**Single layers: electron affinity, ionisation energy and band gap**

The table below collects the electron affinity, ionisation energy and band gap of 8 single layers, all of them calculated with rSCAN in VASP 6.6.1. The geometries on which these values rest were obtained earlier by relaxation with r2SCAN.

| crystal | electron affinity (eV) | ionisation energy (eV) | band gap (eV) |
|---|---|---|---|
| ZrSn2Se6 | 5.678 | 6.289 | 0.611 |
| Bi2Sb4Se9 | 5.027 | 5.779 | 0.752 |
| Bi2Sb4Te9 | 4.414 | 5.319 | 0.905 |
| ZrSn2S6 | 5.722 | 7.045 | 1.323 |
| Zn3SiPb2Cl18 | 6.289 | 8.125 | 1.836 |
| BiSbBr2O2 | 4.957 | 7.057 | 2.100 |
| ZnPbCl6 | 6.298 | 8.411 | 2.112 |
| ScTeCl | 4.971 | 7.279 | 2.308 |

- The largest band gap in the table belongs to ScTeCl and the smallest to ZrSn2Se6, the two values being 2.308 eV and 0.611 eV.
- The band gap broadly follows the ionisation energy, so that crystals whose ionisation energy is higher tend to have a band gap that is larger too.
- A departure from this tendency is seen for ZrSn2Se6 and Bi2Sb4Te9. Of the two, ZrSn2Se6 has the higher ionisation energy, 6.289 eV compared with 5.319 eV, whereas its band gap, 0.611 eV, is smaller than the 0.905 eV of Bi2Sb4Te9.